# Crystals that contain indium: calculated shear modulus, elastic constant C33, density and mean nearest-neighbour distance

This table gives shear modulus, elastic constant C33, density and mean nearest-neighbour distance for 8 crystals that contain indium. The values are not measured. They were calculated with PBEsol, using VASP.

| crystal | structure | shear modulus (GPa) | C33 (GPa) | density (g/cm³) | mean nearest-neighbour distance (Å) |
|---|---|---|---|---|---|
| SrMg2AlIn | I4mm | 12 | 64 | 3.5 | 2.92 |
| InB2P3 | I-4m2 | 72 | 239 | 4.1 | 2.09 |
| In3AsP2 | P3m1 | 30 | 117 | 5.1 | 2.56 |
| Sc5InN6 | P4/mmm | 147 | 374 | 5.1 | 2.22 |
| Ga2InSb3 | P6_3mc | 24 | 98 | 5.6 | 2.68 |
| YGa2InN4 | P-42m | 51 | 209 | 6.0 | 2.03 |
| In3Te2S | P-3m1 | 13 | 61 | 6.6 | 2.93 |
| In3NiAg | P3m1 | 35 | 187 | 8.7 | 2.69 |

When the crystals are compared by shear modulus, those with a higher shear modulus mostly also have a higher elastic constant C33. The tendency does not hold for In3Te2S and SrMg2AlIn. For In3Te2S, the shear modulus is 13 GPa and the elastic constant C33 is 61 GPa. For SrMg2AlIn, they are 12 GPa and 64 GPa. So In3Te2S has the higher shear modulus but the lower elastic constant C33. Sc5InN6 has the highest elastic constant C33, 374 GPa. In3Te2S has the lowest, 61 GPa.